## Computed transverse speed of sound, lattice parameter a and longitudinal speed of sound of crystals of the Cu3Au type

Each row of the table is one of 14 crystals of the Cu3Au type, and the columns give the transverse speed of sound, lattice parameter a and longitudinal speed of sound. All values come from calculations with PET-OMat-S, run in UPET 0.3.1.

| crystal | transverse speed of sound (km/s) | a (Å) | longitudinal speed of sound (km/s) |
|---|---|---|---|
| NiMo3 | 2.2 | 3.87 | 5.309 |
| Rh3Ge | 2.6 | 3.84 | 5.288 |
| CoCu3 | 2.4 | 3.60 | 4.967 |
| Co3Au | 2.7 | 3.70 | 4.924 |
| HfIr3 | 2.8 | 3.97 | 4.883 |
| MnPd3 | 2.2 | 3.92 | 4.446 |
| AlPt3 | 2.2 | 3.92 | 4.362 |
| Cu3Ag | 2.0 | 3.76 | 4.329 |
| CoAg3 | 1.6 | 4.03 | 3.648 |
| CuAg3 | 1.6 | 4.03 | 3.625 |
| YAu3 | 0.9 | 4.36 | 3.042 |
| FeAu3 | 0.9 | 4.07 | 3.039 |
| VAu3 | 0.9 | 4.12 | 2.998 |
| AcLa3 | 1.2 | 5.38 | 2.251 |

The highest longitudinal speed of sound in the table belongs to NiMo3, at 5.309 km/s. The lowest belongs to AcLa3, at 2.251 km/s. As a general tendency, the longitudinal speed of sound is higher where the transverse speed of sound is higher. HfIr3 and NiMo3 go against this tendency. The transverse speed of sound of HfIr3 (2.8 km/s) is higher than that of NiMo3 (2.2 km/s), yet its longitudinal speed of sound (4.883 km/s) is lower than the longitudinal speed of sound of NiMo3 (5.309 km/s). A further exception is AcLa3 compared with YAu3: AcLa3 has the higher transverse speed of sound (1.2 km/s against 0.9 km/s), yet its longitudinal speed of sound of 2.251 km/s is lower than the 3.042 km/s found for YAu3.